### Maximum gap near the Fermi level, maximum atomic spin moment, change in volume per atom and substitution energy for a set of phosphorus-doped crystals

Calculations with PBEsol in the unnamed plane-wave code gave the maximum gap near the Fermi level, maximum atomic spin moment, change in volume per atom and substitution energy of 10 phosphorus-doped crystals, which are collected in this table.

```
crystal   crystal structure                     defect  max. gap near the Fermi level (eV)  max. spin moment of an atom (μB)  change in volume (%)  substitution energy (eV)
MgSe               wurtzite  P-doped, cell of 48 atoms                                1.98                               0.4                -0.204                       3.0
GdTaO4                 C2/c  P-doped, cell of 24 atoms                                1.15                               6.9                 3.723                       7.3
SrS               rock salt  P-doped, cell of 54 atoms                                1.77                               0.5                 0.312                       3.6
Sr3Al2O6             I4/mmm  P-doped, cell of 44 atoms                                0.47                               0.4                 4.206                       7.6
ZnGeO3                 Pnma  P-doped, cell of 40 atoms                                0.25                               0.3                 4.322                       6.2
Al2O3                  R-3c  P-doped, cell of 40 atoms                                2.68                               0.3                 4.904                      10.2
MgTa2O6              Pmn2_1  P-doped, cell of 36 atoms                                1.44                               0.3                 1.872                       7.0
InCuO2                 R-3m  P-doped, cell of 28 atoms                                0.51                               0.1                 4.362                       4.5
ZnTe            zinc blende  P-doped, cell of 32 atoms                                1.10                               0.3                 1.355                       3.4
V2O5                   Pmmn  P-doped, cell of 28 atoms                                1.22                               0.9                 1.468                       2.4
```

The substitution energy ranged from 2.4 eV for P-doped V2O5 to 10.2 eV for P-doped Al2O3. Crystals with a higher substitution energy mostly had a larger change in volume per atom as well. The tendency did not hold for P-doped GdTaO4 and P-doped InCuO2. P-doped GdTaO4 had a substitution energy of 7.3 eV and a change in volume per atom of 3.723 %, while P-doped InCuO2 had 4.5 eV and 4.362 %, so the higher substitution energy came with the smaller change in volume per atom.

Defect energies were for neutral defects, with atoms exchanged with the pure elements.